**A table of longitudinal speed of sound, Debye temperature, formation energy and minimum optical phonon frequency for crystals that contain zirconium**

This table gathers 17 crystals that contain zirconium and gives the longitudinal speed of sound, Debye temperature, formation energy and minimum optical phonon frequency of each, as PET-MAD-S 1.6 predicts them in UPET 0.3.1.

\begin{tabular}{lrrrrr}
\hline
crystal & structure & longitudinal speed of sound (km/s) & elastic Debye temperature (K) & formation energy (eV/atom) & min. optical phonon at Γ (cm⁻¹) \\
\hline
ZrNb3N4 & R-3m & 6.7 & 495 & -1.334 & -136 \\
Zr5SiN8 & R-3m & 7.6 & 558 & -1.541 & -134 \\
ZrIn2F6 & C2/m & 2.3 & 159 & -3.073 & 36 \\
ZrHfNbN3 & Imm2 & 6.1 & 470 & -1.690 & 40 \\
Zr5Bi4 & P6\_3/mcm & 3.8 & 230 & -0.415 & 45 \\
Zr4GeBi7 & Pm & 3.6 & 223 & -0.351 & 45 \\
ZrTa5C6 & C2/m & 5.8 & 494 & -0.787 & 81 \\
Zr4GeAs7 & Pm & 5.2 & 372 & -0.916 & 84 \\
YZrHCl & R3m & 5.0 & 348 & -0.919 & 86 \\
Zr4Hf3N7 & C2/m & 6.3 & 528 & -1.957 & 95 \\
ZrNb3C4 & Pmmm & 8.2 & 705 & -0.783 & 110 \\
Zr2Ge2PBr & P4mm & 5.4 & 390 & -0.888 & 111 \\
ZrHfGeN & R3m & 5.4 & 400 & -1.261 & 121 \\
Zr5HfC3N3 & Cm & 7.2 & 597 & -1.426 & 126 \\
ZrTi3Si3Ge & Pm & 6.9 & 528 & -0.785 & 133 \\
ZrHfB2 & P4/mmm & 5.8 & 456 & -0.466 & 146 \\
Sc3ZrN4 & Pm-3m & 9.3 & 848 & -2.201 & 220 \\
\hline
\end{tabular}

No crystal here has a longitudinal speed of sound above that of Sc3ZrN4, 9.3 km/s, and none falls below that of ZrIn2F6, 2.3 km/s. Crystals with a higher Debye temperature mostly have a higher longitudinal speed of sound as well. The trend does not hold for ZrTa5C6 and ZrHfNbN3. The Debye temperature of ZrTa5C6 (494 K) exceeds that of ZrHfNbN3 (470 K), while the longitudinal speed of sound of ZrTa5C6 (5.8 km/s) is lower than the 6.1 km/s of ZrHfNbN3.

Negative numbers in the phonon column do not describe real vibrations. They represent imaginary frequencies, which reveal that the structure is unstable in this form.